Point defects in crystals that contain antimony: distance to the site's neighbours, change in volume per atom and maximum gap near the Fermi level

This table gathers the distance to the site's neighbours, change in volume per atom and maximum gap near the Fermi level of 11 point defects in crystals that contain antimony, all computed at the r2SCAN+D3(BJ) level with the unnamed code.

| crystal | crystal structure | defect | mean distance to neighbours (Å) | change in volume (%) | max. gap near the Fermi level (eV) |
|---|---|---|---|---|---|
| Mg2InSbN4 | Pmn2_1 | As-doped, cell of 32 atoms | 1.82 | -2.1 | 1.7 |
| SbI3Cl8 | P-1 | O-doped, cell of 36 atoms | 1.83 | -1.6 | 0.8 |
| K2TaSbO6 | Fm-3m | F-doped, cell of 40 atoms | 2.12 | 2.5 | 2.0 |
| CuSbS2 | Pnma | Au-doped, cell of 32 atoms | 2.48 | 1.4 | 1.0 |
| GaSb | zinc blende | Sc-doped, cell of 32 atoms | 2.80 | 1.7 | 0.7 |
| Al2In2Sb3As | Pm | Te-doped, cell of 32 atoms | 2.84 | 2.4 | 0.6 |
| InSbS | C2/m | Te-doped, cell of 36 atoms | 2.86 | 1.8 | 1.3 |
| Bi2Sb2Te5S | Pm | Cl-doped, cell of 40 atoms | 3.01 | 0.5 | 0.6 |
| Sb2Te2Se | R-3m | Br-doped, cell of 35 atoms | 3.10 | 0.5 | 0.3 |
| Sb2Se3 | Pnma | I-doped, cell of 40 atoms | 3.16 | 2.1 | 0.8 |
| Bi3SbTe5Se | R3m | I-doped, cell of 40 atoms | 3.21 | 2.1 | 0.5 |

- The largest maximum gap near the Fermi level in the table belongs to F-doped K2TaSbO6 (2.0 eV), the smallest to Br-doped Sb2Te2Se (0.3 eV).
- As a rule, though not without exceptions, the distance to the site's neighbours falls as the maximum gap near the Fermi level rises.
- The tendency does not hold everywhere. For I-doped Sb2Se3, the maximum gap near the Fermi level is 0.8 eV, above the 0.6 eV of Te-doped Al2In2Sb3As, but the distance to the site's neighbours of I-doped Sb2Se3, 3.16 Å, is larger than that of Te-doped Al2In2Sb3As, 2.84 Å.
- The comparison of Te-doped InSbS with O-doped SbI3Cl8 yields a further exception. Here Te-doped InSbS shows the larger maximum gap near the Fermi level, 1.3 eV against 0.8 eV for O-doped SbI3Cl8, and still its distance to the site's neighbours is larger, namely 2.86 Å rather than 1.83 Å.
- For the 3 members of the table that contain tellurium, the mean maximum gap near the Fermi level comes to 0.5 eV. The other crystals reach a mean of 1.1 eV.